# The formation energy, estimated Vickers hardness and Debye temperature of crystals that contain arsenic

With PET-OMAD-S in UPET 0.3.1, the formation energy, estimated Vickers hardness and Debye temperature were calculated for 17 crystals that contain arsenic, and the table collects the results.

```
crystal,structure,formation energy (eV/atom),estimated Vickers hardness (GPa),elastic Debye temperature (K)
Al2InAsP2,Imm2,-0.4037,5.31,360.2
Al7InAs3P5,Cm,-0.4678,5.68,404.2
Ga3Sb2As,P3m1,-0.1625,4.43,256.4
In8As7P,Pm,-0.1959,4.00,240.8
AlIn5As6,Cm,-0.2318,3.95,244.5
Ga2In4As3N3,P3m1,0.0316,3.77,251.5
Al5SbAs3P,Cm,-0.3775,5.30,360.3
AlGa2In2As3P2,Cm,-0.2994,4.91,301.2
GaIn5As2P4,P1,-0.2217,4.46,274.8
Ga7Sb3AsP3,R3,-0.2405,5.45,306.0
AlGaIn4As6,P3m1,-0.2297,4.14,254.5
In2AsP,P3m1,-0.1917,4.08,253.2
AlGa2InSbAs3,Pmm2,-0.2419,4.36,267.8
B3AsN2,I-4m2,-0.3364,31.66,1098.5
AlGa2As3,Cmc2_1,-0.3452,5.45,322.1
Al5GaInAs6P,Cm,-0.3900,5.26,339.3
Al3InBAs5,R3m,-0.1381,5.22,332.8
```

At the extremes of formation energy stand Ga2In4As3N3 with 0.0316 eV/atom and Al7InAs3P5 with -0.4678 eV/atom. A higher Debye temperature mostly goes with a lower formation energy. The tendency does not hold for Al3InBAs5 and AlIn5As6: the Debye temperature of Al3InBAs5 is higher (332.8 K against 244.5 K), but its formation energy, -0.1381 eV/atom, is higher than that of AlIn5As6, -0.2318 eV/atom. The Debye temperature hardly separates Ga2In4As3N3 from AlGaIn4As6, at 251.5 K and 254.5 K, while the formation energy does, at 0.0316 eV/atom and -0.2297 eV/atom. For the 10 crystals that contain aluminium, the formation energy averages -0.3125 eV/atom. The remaining crystals average -0.1882 eV/atom.

These calculations say nothing about whether all the crystals can be made. Some of them exist only on paper.